Table of density of states near the Fermi level and net spin moment per atom for films with (100) faces

The table below lists the calculated density of states near the Fermi level and net spin moment per atom of 11 films with (100) faces, obtained with r2SCAN+rVV10 in the unnamed plane-wave code. The crystal structures used here had previously been relaxed with PBEsol.

| crystal | crystal structure | film | DOS within 0.2 eV of the Fermi level (states/eV per atom) | net moment per atom (μB) |
|---|---|---|---|---|
| TiNbO4(100) | I-4m2 | 5.9 Å | 0.25 | 0.0 |
| VO2(100) | P4_2/mnm | 6.8 Å | 0.35 | 0.3 |
| LaFeSi(100) | P4/nmm | 4.0 Å | 0.46 | 0.3 |
| CaCo2P2(100) | I4/mmm | 7.6 Å | 0.48 | 0.0 |
| MgMnGe(100) | P4/nmm | 5.7 Å | 0.55 | 1.1 |
| FeMoSi2(100) | P2_1 | 13.9 Å | 0.58 | 0.5 |
| ThFe2SiC(100) | Cmcm | 7.7 Å | 0.63 | 0.4 |
| LaMnAs(100) | P4/nmm | 8.0 Å | 0.77 | 0.8 |
| Co4Pd3(100) | – | 10 Å, Pd at the surface | 0.82 | 1.3 |
| Co4Pd2Pt(100) | – | 10 Å, Pt at the surface | 0.83 | 1.3 |
| CoNiRu(100) | P2_1/m | 8.7 Å | 1.12 | 1.2 |

At the top of the range stands CoNiRu(100), with a density of states near the Fermi level of 1.12 states/eV per atom. At the bottom stands TiNbO4(100), with 0.25 states/eV per atom. If the rows are compared pairwise, the one with the larger net spin moment per atom usually also has the higher density of states near the Fermi level. Compare VO2(100) with CaCo2P2(100). With 0.3 μB against 0.0 μB, VO2(100) has the larger net spin moment per atom, and still its density of states near the Fermi level is lower: 0.35 states/eV per atom against 0.48 states/eV per atom.